### Elastic constant C33, elastic constant C11, Young's modulus and band gap of crystals of space group I-4 from calculation

Below are the calculated elastic constant C33, elastic constant C11, Young's modulus and band gap of 8 crystals of space group I-4. All values come from PBEsol calculations in VASP. Measured band gaps are usually larger than those calculated with PBEsol.

| crystal | C33 (GPa) | C11 (GPa) | Young's modulus (GPa) | band gap (eV) |
|---|---|---|---|---|
| AlGaAg2S4 | 87 | 95 | 58.8 | 1.393 |
| YPS4 | 36 | 68 | 43.0 | 1.415 |
| AlInCdSe4 | 48 | 47 | 46.4 | 1.397 |
| GaAuHg2Te4 | 60 | 61 | 44.1 | 0.000 |
| Al2HgTe4 | 46 | 45 | 43.8 | 1.124 |
| InB4Sb4P | 173 | 172 | 165.1 | 0.679 |
| CdCuAgSiS4 | 91 | 101 | 63.9 | 0.905 |
| CaAl2S4 | 30 | 89 | 47.1 | 3.847 |

As a tendency, the elastic constant C33 is lower for the crystals with a larger band gap. The tendency fails for CdCuAgSiS4 and GaAuHg2Te4. Although CdCuAgSiS4 has the larger band gap, 0.905 eV against 0.000 eV, its elastic constant C33 of 91 GPa is higher than the 60 GPa of GaAuHg2Te4.